This data set holds 8 point defects in crystals that contain oxygen with their change in volume per atom, distance to the site's neighbours and substitution energy, all calculated with PET-OMat-S using UPET.

\begin{tabular}{lrrrrr}
\hline
crystal & crystal structure & defect & change in volume (\%) & mean distance to neighbours (Å) & substitution energy (eV) \\
\hline
La2SnPbO6 & R-3 & In-doped, cell of 40 atoms & -3.136 & 2.2942 & 0.004 \\
Mg2GeO4 & spinel & B-doped, cell of 56 atoms & -1.877 & 1.5566 & 2.012 \\
Li2GeO3 & Cmc2\_1 & Al-doped, cell of 36 atoms & -0.447 & 1.7819 & -1.179 \\
NaSn2BiO6 & R3 & Sb-doped, cell of 30 atoms & 0.910 & 2.0814 & 1.172 \\
MgTa2O6 & P4\_2/mnm & Sn-doped, cell of 36 atoms & 0.927 & 2.0783 & 6.075 \\
TiZnO3 & R-3 & Ag-doped, cell of 40 atoms & 2.031 & 2.3213 & 3.321 \\
LaAlO3 & Imma & Zn-doped, cell of 40 atoms & 2.229 & 2.0603 & 5.418 \\
ScAlO3 & R3c & Sn-doped, cell of 40 atoms & 3.242 & 2.0741 & 5.097 \\
\hline
\end{tabular}

The distance to the site's neighbours ranged from 1.5566 Å for B-doped Mg2GeO4 to 2.3213 Å for Ag-doped TiZnO3. In this set, the distance to the site's neighbours did not follow the change in volume per atom in any clear way.

Only neutral defects were considered, and each energy assumes that atoms were exchanged with the pure elements.